### Results for point defects in crystals that contain nickel: defect formation energy and density of states near the Fermi level

This table gives the defect formation energy and density of states near the Fermi level of 9 point defects in crystals that contain nickel as calculated with PBE in Quantum ESPRESSO.

| crystal | crystal structure | defect | defect formation energy (eV) | DOS within 0.4 eV of the Fermi level (states/eV per atom) |
|---|---|---|---|---|
| Ti2Ni | antifluorite | Ti-on-Ni antisite, cell of 24 atoms | 2.692 | 1.610 |
| BeAl2Ni3 | Cmmm | Be-on-Ni antisite (12-fold site), cell of 24 atoms | 1.104 | 0.426 |
| Zr2Ni | I4/mcm | Zr-on-Ni antisite, cell of 24 atoms | 2.696 | 1.208 |
| AlNiCuAg | F-43m | Cu vacancy, cell of 31 atoms | 0.499 | 0.435 |
| Co3NiSi8 | Pm-3m | Ni-on-Si antisite, cell of 24 atoms | 1.057 | 0.408 |
| NiSbTe4 | P2/m | Sb-on-Ni antisite, cell of 24 atoms | 0.702 | 0.565 |
| NiPtSi | I-4m2 | Ni-on-Si antisite, cell of 24 atoms | 2.351 | 0.548 |
| LuNi4Sn | F-43m | Lu-on-Ni antisite, cell of 24 atoms | 1.108 | 0.826 |
| Ni2Pt | CdI2 type | Ni vacancy, cell of 26 atoms | 1.348 | 1.444 |

As a rule, where the defect formation energy is higher, the density of states near the Fermi level is higher too. Compare the Be-on-Ni antisite in BeAl2Ni3 with the Sb-on-Ni antisite in NiSbTe4: although the Be-on-Ni antisite in BeAl2Ni3 has the higher defect formation energy, 1.104 eV as opposed to 0.702 eV, its density of states near the Fermi level (0.426 states/eV per atom) is lower than that of the Sb-on-Ni antisite in NiSbTe4 (0.565 states/eV per atom). No crystal here exceeds the Ti-on-Ni antisite in Ti2Ni in density of states near the Fermi level, which reaches 1.610 states/eV per atom, and none falls below the Ni-on-Si antisite in Co3NiSi8, which comes to 0.408 states/eV per atom. The energies listed are for neutral defects, where atoms are exchanged with the pure elements.